## Table of density, formation energy and volume per atom for crystals that contain tantalum

Here you find 12 crystals that contain tantalum. For each of them, the density, formation energy and volume per atom were calculated with PBEsol in Quantum ESPRESSO 7.5, and the table shows the results.

```json
[
  {"crystal": "NaLiTa2S6", "structure": "R32", "density (g/cm³)": 4.9, "formation energy (eV/atom)": -0.9616, "volume per atom (Å³)": 19.8},
  {"crystal": "LiTaO3", "structure": "C2/m", "density (g/cm³)": 6.6, "formation energy (eV/atom)": -2.7208, "volume per atom (Å³)": 11.9},
  {"crystal": "NaTaO3", "structure": "P4/mbm", "density (g/cm³)": 7.0, "formation energy (eV/atom)": -2.7080, "volume per atom (Å³)": 11.9},
  {"crystal": "Ta2O5", "structure": "Cmmm", "density (g/cm³)": 7.6, "formation energy (eV/atom)": -2.8908, "volume per atom (Å³)": 13.8},
  {"crystal": "TaNO", "structure": "C2/m", "density (g/cm³)": 8.7, "formation energy (eV/atom)": -1.9957, "volume per atom (Å³)": 13.4},
  {"crystal": "Ti3Ta3Si4", "structure": "Amm2", "density (g/cm³)": 8.8, "formation energy (eV/atom)": -0.7933, "volume per atom (Å³)": 15.1},
  {"crystal": "TaP", "structure": "P-62m", "density (g/cm³)": 10.1, "formation energy (eV/atom)": -0.3773, "volume per atom (Å³)": 17.5},
  {"crystal": "TaGaCu2", "structure": "Heusler", "density (g/cm³)": 11.5, "formation energy (eV/atom)": 0.0765, "volume per atom (Å³)": 13.6},
  {"crystal": "TaNbCo4", "structure": "F-43m", "density (g/cm³)": 11.6, "formation energy (eV/atom)": -0.2006, "volume per atom (Å³)": 12.2},
  {"crystal": "Ta3B2", "structure": "P4/mbm", "density (g/cm³)": 15.1, "formation energy (eV/atom)": -0.7205, "volume per atom (Å³)": 12.4},
  {"crystal": "TaW2CN2", "structure": "P3m1", "density (g/cm³)": 15.7, "formation energy (eV/atom)": -0.5793, "volume per atom (Å³)": 10.4},
  {"crystal": "TaWN2", "structure": "P4/mmm", "density (g/cm³)": 15.9, "formation energy (eV/atom)": -0.5018, "volume per atom (Å³)": 10.2}
]
```

Of all crystals in the table, TaGaCu2 has the highest formation energy (0.0765 eV/atom), and Ta2O5 has the lowest formation energy (-2.8908 eV/atom). The density and the formation energy tend to move together in this table, although not every pair of crystals follows the pattern. One exception is Ta2O5, whose density of 7.6 g/cm³ is higher than the 4.9 g/cm³ of NaLiTa2S6, whilst its formation energy, -2.8908 eV/atom, is lower than -0.9616 eV/atom. TaNO and Ti3Ta3Si4 have nearly the same density (8.7 g/cm³ and 8.8 g/cm³), but their formation energy differs clearly: -1.9957 eV/atom against -0.7933 eV/atom.